All values in the table were calculated with vdW-DF-cx using SIESTA 5.4.2. They cover the density of states near the Fermi level and work function of 11 films that contain carbon. Structure relaxation was done separately, with PBE, before these calculations.

```
crystal,crystal structure,film,DOS within 0.2 eV of the Fermi level (states/eV per atom),work function (eV)
Zr2HfCN2(001),Immm,4.9 Å,0.34,2.323
Hf5CN4(110),I4/m,5.1 Å,0.24,2.410
Hf2InC(10-10),P6_3/mmc,14.4 Å,0.51,3.172
ZrTiCS(11-20),R3m,6.7 Å,0.57,3.210
LaNiC2(010),Amm2,6.9 Å,0.56,3.211
WMoC(010),P2_12_12,5.2 Å,0.65,3.532
TaC(110),rock salt,9.5 Å,0.37,3.954
Al4SiC2(11-20),R-3m,8.9 Å,0.07,4.008
ZrTa2C3(001),Immm,14.5 Å,0.30,4.146
TaNbTeC(100),Imm2,8.0 Å,0.53,4.234
TaNbC2(10-10),R-3m,4.6 Å,0.48,4.251
```

In this set, knowing the density of states near the Fermi level gives no useful indication of the work function. WMoC(010) has the highest density of states near the Fermi level in the table (0.65 states/eV per atom), and Al4SiC2(11-20) has the lowest density of states near the Fermi level (0.07 states/eV per atom).